Below are the mean nearest-neighbour distance and density of 16 crystals of three elements. All values come from PBE calculations run in VASP 6.6.1.

| crystal | mean nearest-neighbour distance (Å) | density (g/cm³) |
|---|---|---|
| Fe5Pd3Pt2 (R-3m) | 2.57 | 11.517 |
| Ta3Si4Ge2 (C222) | 2.59 | 9.691 |
| Nd2Ir2O7 (Fd-3m) | 2.09 | 9.238 |
| InNiCu2 (F-43m) | 2.63 | 8.957 |
| TiMnRh2 (Heusler) | 2.66 | 8.834 |
| MnIn4Cu (I422) | 2.82 | 7.722 |
| Ga2NiAg (Amm2) | 2.52 | 7.348 |
| Mn3NiN (P-4m2) | 2.05 | 7.075 |
| Ni2SiAs (Pmn2_1) | 2.33 | 6.885 |
| TiAlRu (I4mm) | 2.63 | 6.543 |
| TaTlS3 (Pnma) | 2.52 | 6.527 |
| VSn3O8 (Immm) | 2.00 | 6.176 |
| Si2Ge3Sn (Cc) | 2.46 | 4.491 |
| Na3SbSe3 (P2_13) | 2.81 | 3.791 |
| Cs3RbCl4 (I4/mmm) | 3.59 | 3.610 |
| NaBSe2 (Amm2) | 2.20 | 3.061 |

Sorting the crystals by density reveals no clear pattern in the mean nearest-neighbour distance. Of all entries, Cs3RbCl4 has the largest mean nearest-neighbour distance (3.59 Å) and VSn3O8 the smallest (2.00 Å).